## Crystals of four elements: Poisson's ratio, band gap and mean nearest-neighbour distance

Here are 13 crystals of four elements. We calculated their Poisson's ratio, band gap and mean nearest-neighbour distance with r2SCAN+D3(BJ), using the unnamed plane-wave code.

| crystal | Poisson's ratio | band gap (eV) | mean nearest-neighbour distance (Å) |
|---|---|---|---|
| La2AlGaO6 (C2/m) | 0.36 | 4.394 | 2.0104 |
| ScGaIn2O6 (R3) | 0.32 | 3.131 | 2.0248 |
| AsPN2F4 (Cm) | 0.32 | 4.816 | 1.6067 |
| Na2TaNbO6 (R3) | 0.29 | 4.801 | 1.9868 |
| Sr3LiNbO6 (R-3c) | 0.28 | 3.864 | 2.1489 |
| AlGaInN3 (Cc) | 0.28 | 2.172 | 1.9369 |
| GaInGe2Te6 (P312) | 0.27 | 0.500 | 2.6119 |
| BiSbSe2S (P2/m) | 0.24 | 0.327 | 2.8092 |
| Bi3SbSe4S2 (Pm) | 0.24 | 0.510 | 2.8084 |
| Zn2Ge2AsP3 (C2) | 0.24 | 1.347 | 2.3411 |
| Ba2TiSiO6 (Fm-3m) | 0.23 | 2.648 | 2.0482 |
| ZrHf2PtS8 (P-1) | 0.23 | 0.887 | 2.4728 |
| BiSb3Se4S2 (Pm) | 0.22 | 0.389 | 2.7027 |

The Poisson's ratio runs from 0.22 for BiSb3Se4S2 up to 0.36 for La2AlGaO6. Now compare the Poisson's ratio with the band gap. A higher Poisson's ratio mostly comes with a larger band gap. The trend isn't perfect. Compare GaInGe2Te6 with Ba2TiSiO6. Poisson's ratio: 0.27 and 0.23. Band gap: 0.500 eV and 2.648 eV. So GaInGe2Te6 has the higher Poisson's ratio, but its band gap is smaller. Average the Poisson's ratio over the 4 crystals that contain sulfur. You get 0.23. Over the rest, 0.29.